Calculated net spin moments per atom are tabulated for 11 crystals of space group Fm-3m. Calculations were done with PBEsol in SIESTA. Prior to these calculations, all structures had been relaxed with PBE. Mean atomic masses are taken from the formulas, not from the calculations.

```
crystal    mean atomic mass (u)  net moment per atom (μB)
ZnFe6HgC2                    63                      0.86
MnNi6O8                      36                      0.82
Mn3Al                        48                      0.60
Ni3Pd                        71                      0.54
K2FeAgF6                     36                      0.50
K2CrAgF6                     35                      0.30
La2CoSnO6                    55                      0.30
MnNi6Se8                     69                      0.19
MnNi6S8                      44                      0.18
Ba2TiRuO6                    52                      0.18
K2NiAgF6                     36                      0.10
```

The mean atomic mass and the net spin moment per atom vary independently of each other in this set, as far as can be seen. The net spin moment per atom goes up at some steps and down at others as one element moves down its group: MnNi6O8 0.82 μB, MnNi6S8 0.18 μB, MnNi6Se8 0.19 μB. The net spin moment per atom ranges from 0.10 μB for K2NiAgF6 to 0.86 μB for ZnFe6HgC2.